## Defect formation energy, outward shift of the neighbours and maximum shift of a host atom of point defects in crystals that contain selenium

This table covers 8 point defects in crystals that contain selenium. For each one it gives the defect formation energy, outward shift of the neighbours and maximum shift of a host atom. We calculated these with PET-OMat-S, using UPET 0.3.1.

```
crystal    crystal structure                                                                        defect  defect formation energy (eV)  mean outward shift of neighbours (Å)  max. shift of a host atom (Å)
Ti3SeS5                    –                    Ti vacancy (next to 5 S and 1 Se), sheet, cell of 26 atoms                          5.70                                  0.30                            1.4
Al2CdSe4                 I-4                                    Al vacancy (site 1 of 2), cell of 34 atoms                          4.07                                 -0.47                            0.9
Cd3SeS2                 P3m1                                     S vacancy (site 1 of 4), cell of 35 atoms                          2.72                                 -0.27                            0.8
NiSbSe                 P2_13                                           Ni-on-Se antisite, cell of 24 atoms                          1.72                                 -0.06                            0.4
Zn4Te2SeS               P3m1                           Zn vacancy (next to 3 S and 1 Te), cell of 31 atoms                          2.18                                 -0.02                            0.2
MnSe                    Immm  Se-on-Mn antisite, +2% biaxial strain in the (11-20) plane, cell of 36 atoms                          0.96                                  0.19                            0.2
In4SeS5                   C2                              Se-on-S antisite (site 3 of 3), cell of 40 atoms                          0.15                                  0.07                            0.1
ZnAl2Se4                 I-4                             Zn-on-Al antisite (site 2 of 2), cell of 35 atoms                          1.26                                  0.05                            0.1
```

In most cases, a higher defect formation energy goes with a larger maximum shift of a host atom. There may be exceptions. The Zn vacancy in Zn4Te2SeS does not fit the trend when compared with the Ni-on-Se antisite in NiSbSe. It has the higher defect formation energy of the two (2.18 eV and 1.72 eV). However, its maximum shift of a host atom is smaller (0.2 Å and 0.4 Å).

Each defect is neutral. Its energy is for atoms taken from or given to the pure elements.